Below are 11 crystals that contain niobium with their Fermi velocities. The values come from PBE calculations in Elk. Before these calculations, the structures were relaxed with r2SCAN. The mean atomic mass is not a calculated result. It follows from the formula.

```json
[
  {"crystal": "TaNbCN (P4/mmm)", "mean atomic mass (u)": 75, "mean Fermi velocity (×10⁵ m/s)": 8.2},
  {"crystal": "TaNbGe2 (P-6m2)", "mean atomic mass (u)": 105, "mean Fermi velocity (×10⁵ m/s)": 3.7},
  {"crystal": "NbMoN2 (P-3m1)", "mean atomic mass (u)": 54, "mean Fermi velocity (×10⁵ m/s)": 5.9},
  {"crystal": "TaNbP2 (P-6m2)", "mean atomic mass (u)": 84, "mean Fermi velocity (×10⁵ m/s)": 3.8},
  {"crystal": "NbRh (Pmma)", "mean atomic mass (u)": 98, "mean Fermi velocity (×10⁵ m/s)": 4.0},
  {"crystal": "Nb2CN (P4/mmm)", "mean atomic mass (u)": 53, "mean Fermi velocity (×10⁵ m/s)": 7.6},
  {"crystal": "HfNbC (R3m)", "mean atomic mass (u)": 94, "mean Fermi velocity (×10⁵ m/s)": 3.8},
  {"crystal": "TaNbC2 (P-6m2)", "mean atomic mass (u)": 74, "mean Fermi velocity (×10⁵ m/s)": 5.9},
  {"crystal": "NbHg (Pmma)", "mean atomic mass (u)": 147, "mean Fermi velocity (×10⁵ m/s)": 3.2},
  {"crystal": "NbIr (Pmma)", "mean atomic mass (u)": 143, "mean Fermi velocity (×10⁵ m/s)": 4.2},
  {"crystal": "TaNbC2 (P4/mmm)", "mean atomic mass (u)": 74, "mean Fermi velocity (×10⁵ m/s)": 8.5}
]
```

Where the mean atomic mass is higher, the Fermi velocity is mostly lower. TaNbCN and NbMoN2 go against this: TaNbCN has the higher mean atomic mass (75 u against 54 u), yet its Fermi velocity is higher (8.2 ×10⁵ m/s against 5.9 ×10⁵ m/s). The tendency also fails for NbIr and TaNbP2. Although NbIr has the higher mean atomic mass of the two (143 u, against 84 u for TaNbP2), its Fermi velocity is higher: 4.2 ×10⁵ m/s as opposed to 3.8 ×10⁵ m/s.